You'll find 8 crystals that contain oxygen listed below together with their maximum zone-centre phonon frequency without LO shift and mean nearest-neighbour distance, each calculated with CHGNet 0.3.0 using the chgnet package.

```
crystal            structure  max. phonon at Γ, no LO shift (cm⁻¹)  mean nearest-neighbour distance (Å)
TiO2                  P6_222                                 908.0                                1.824
AlFeO3                   R3c                                 685.0                                1.910
GeO2                  P6_222                                 888.8                                1.750
TiWO5                 Pmn2_1                                 879.0                                1.845
BaSnO3      cubic perovskite                                 512.1                                2.267
Sr3TeO6                  R-3                                 678.3                                2.125
ZrHfNbMoO8                P2                                 727.4                                2.039
SiGeO4                  Cmmm                                 816.3                                1.823
```

BaSnO3 has the largest mean nearest-neighbour distance in the table, at 2.267 Å, and GeO2 the smallest, at 1.750 Å. The table suggests that the maximum zone-centre phonon frequency without LO shift tends to be lower in crystals whose mean nearest-neighbour distance is larger, at least as a rule. The trend breaks down for TiO2 and GeO2. Although TiO2 has the larger mean nearest-neighbour distance of the two (1.824 Å and 1.750 Å), its maximum zone-centre phonon frequency without LO shift is higher than that of GeO2 (908.0 cm⁻¹ and 888.8 cm⁻¹).